Densities of states near the Fermi level calculated for crystals of space group P4mm

The following table contains calculated values of densities of states near the Fermi level for 16 crystals of space group P4mm. The calculations were carried out in FLEUR MaX-R8.1 with WC. The structures were not relaxed in these calculations. They had already been relaxed with PBEsol. Unlike the other values, the mean atomic mass is not a calculated result. It is taken from the formula.

| crystal | mean atomic mass (u) | DOS within 0.2 eV of the Fermi level (states/eV per atom) |
|---|---|---|
| MnFeCo3Ni3 | 58.0 | 1.23 |
| Co3Ni3Pt2 | 92.9 | 1.15 |
| CoNiCu3Pt | 83.9 | 1.03 |
| MnFe2Pd5Pt2 | 108.9 | 1.00 |
| TiAlCoAg | 60.4 | 0.88 |
| InFeCuMo | 82.5 | 0.80 |
| MnFeCoPd | 69.0 | 0.77 |
| InCoCu2 | 75.2 | 0.70 |
| ZnFeCuMo | 70.2 | 0.61 |
| Ti2CuAu | 89.1 | 0.55 |
| GaCoCu2 | 63.9 | 0.52 |
| InCuSn | 99.0 | 0.41 |
| MnAlCdCu | 64.5 | 0.41 |
| BaPd2AsP | 91.2 | 0.39 |
| NiPdSiGe | 66.5 | 0.29 |
| CaZrPt6B | 145.8 | 0.28 |

The highest density of states near the Fermi level in the table is found for MnFeCo3Ni3 (1.23 states/eV per atom), and the lowest density of states near the Fermi level for CaZrPt6B (0.28 states/eV per atom). A clear link between mean atomic mass and density of states near the Fermi level is not apparent in this set of crystals.